The table lists the calculated shear modulus and elastic constant C44 of 8 crystals of space group R-3m, obtained with PBEsol in ABINIT.

| crystal | shear modulus (GPa) | C44 (GPa) |
|---|---|---|
| ScAlN2 | 163.9 | 147.36 |
| MgGeO2 | 63.4 | 54.68 |
| MgZnSe2 | 33.9 | 32.17 |
| ScInN2 | 110.1 | 85.53 |
| CdPbSe2 | 24.7 | 30.14 |
| Sc4C3 | 40.3 | 53.18 |
| ScGaN2 | 105.7 | 84.54 |
| ScAlIn2N4 | 117.5 | 100.54 |

In the table, the highest elastic constant C44 belongs to ScAlN2 (147.36 GPa) and the lowest elastic constant C44 to CdPbSe2 (30.14 GPa). The order of the crystals by shear modulus matches their order by elastic constant C44 exactly. The mean elastic constant C44 is 104.49 GPa for the 4 crystals that contain nitrogen and 42.54 GPa for the others.